I ran PBE+D3(BJ) calculations in Quantum ESPRESSO 7.5 on 7 films that contain germanium to get their electron affinity, minimum direct gap and ionisation energy. The table gives the results. Before these calculations I relaxed the structures with PBE.

| crystal | crystal structure | film | electron affinity (eV) | minimum direct gap (eV) | ionisation energy (eV) |
|---|---|---|---|---|---|
| Ge6Sb2N4O3(110) | – | 9 Å, Sb at the surface | 4.38 | 0.99 | 4.8 |
| ZnGeN2(100) | Pna2_1 | 13.8 Å | 4.45 | 1.01 | 5.5 |
| GeSnO4(100) | Pmn2_1 | 9.3 Å | 6.31 | 0.38 | 6.7 |
| Ge2N2O(110) | – | 9 Å, N at the surface | 5.12 | 1.87 | 6.8 |
| Ge2Sn3O10(001) | – | 8 Å, Ge at the surface | 6.86 | 0.64 | 7.4 |
| GeO2(100) | rutile | 11.2 Å | 6.52 | 1.80 | 8.3 |
| SiGeO4(100) | P-42_1m | 6.5 Å | 5.54 | 2.88 | 8.4 |

Of all entries, SiGeO4(100) comes out with the highest ionisation energy (8.4 eV), while Ge6Sb2N4O3(110) has the lowest (4.8 eV). As a rule, a larger electron affinity goes with a higher ionisation energy in this table.

Ge2Sn3O10(001) does not fit this: its electron affinity is larger than that of SiGeO4(100) (6.86 eV against 5.54 eV), yet its ionisation energy is lower (7.4 eV against 8.4 eV). Averaged over the 3 crystals that contain nitrogen, the ionisation energy is 5.7 eV. For the rest it is 7.7 eV.